Here we turn to 9 crystals of three elements. Their densities, as listed in the table, come from calculations with rev-vdW-DF2 performed in CP2K 2026.2. The mean atomic mass is not a calculated result. It follows directly from the chemical formula.

| crystal | structure | density (g/cm³) | mean atomic mass (u) |
|---|---|---|---|
| ZnGeS3 | R3m | 4.0 | 47 |
| WMoS4 | P-3m1 | 6.2 | 68 |
| Sr3MgSe4 | Pm-3m | 4.3 | 75 |
| TaVSe5 | I4mm | 4.0 | 90 |
| Ge4Sb3Br3 | P2_1/m | 5.0 | 90 |
| SrCu2Sb2 | P4/nmm | 6.5 | 92 |
| Nb6InSn | Pm-3 | 8.7 | 99 |
| Ga2InAu2 | P6_3/mmc | 10.4 | 130 |
| WSnTe4 | Pmn2_1 | 7.3 | 135 |

Where the mean atomic mass is higher, the density is usually higher too. Counter to this trend, the mean atomic mass of TaVSe5 (90 u) is higher than that of WMoS4 (68 u), and yet the density of TaVSe5 (4.0 g/cm³) is lower than that of WMoS4 (6.2 g/cm³). TaVSe5 is the less dense of the two, even though its atoms are heavier than those of WMoS4. The cause lies in the space they occupy: the volume per atom is 37.1 Å³ for TaVSe5, against 18.1 Å³ for WMoS4. Since density is mean atomic mass over volume per atom, the extra room more than offsets the extra mass.